For 15 crystals that contain germanium I computed the densities with PBEsol in VASP. The table gives the results. I list the mean atomic mass for reference. It comes from the formula, not from the calculations.

| crystal | density (g/cm³) | mean atomic mass (u) |
|---|---|---|
| NiPdGe2 (Pmn2_1) | 8.9 | 77.59 |
| Sc2CdAuGe2 (Pmm2) | 8.2 | 90.76 |
| In3Ge (Fm-3m) | 7.3 | 104.27 |
| CdNiGe8 (C222) | 6.9 | 75.21 |
| Ge2PbSe3 (Immm) | 6.8 | 98.23 |
| SiGeSn6O16 (Immm) | 6.6 | 44.54 |
| ScNbGe2Te8 (Cm) | 6.5 | 108.66 |
| CdCu2GeSe4 (I-4) | 5.7 | 78.50 |
| Ba2SrCdSiGe4 (Cm) | 5.7 | 88.14 |
| NaYGe2O6 (P4/mmm) | 5.6 | 35.31 |
| Si6GeSn4C (Pc) | 4.6 | 60.67 |
| Ca4Ti2SiGeO12 (I4/mmm) | 4.3 | 27.44 |
| Si2GeSn (P2_1/m) | 4.3 | 61.88 |
| Be3GeC2 (P6_3/mmc) | 4.0 | 20.61 |
| Si5Ge2 (R3m) | 3.3 | 40.81 |

The mean atomic mass and the density tend to go together: a higher mean atomic mass mostly comes with a higher density. An exception to this tendency: ScNbGe2Te8 has a mean atomic mass of 108.66 u, above the 77.59 u of NiPdGe2, but its density (6.5 g/cm³) is lower than that of NiPdGe2 (8.9 g/cm³).

Since density is the mean atomic mass divided by the volume per atom, ScNbGe2Te8 can be less dense than NiPdGe2 despite its heavier atoms. Each atom takes up 27.798 Å³, against 14.559 Å³. Ba2SrCdSiGe4 likewise does not follow the tendency when compared with CdNiGe8. Its mean atomic mass is higher (88.14 u versus 75.21 u), but its density is lower (5.7 g/cm³ versus 6.9 g/cm³). Although the atoms of Ba2SrCdSiGe4 are heavier than those of CdNiGe8, Ba2SrCdSiGe4 has the lower density. This is because its volume per atom is larger (25.892 Å³ against 18.037 Å³). NiPdGe2 has the highest density in the table (8.9 g/cm³), and Si5Ge2 has the lowest density (3.3 g/cm³). For NiPdGe2 the mean atomic mass is 77.59 u and the density 8.9 g/cm³. For CdCu2GeSe4 the mean atomic mass is similar at 78.50 u, but the density is clearly different at 5.7 g/cm³.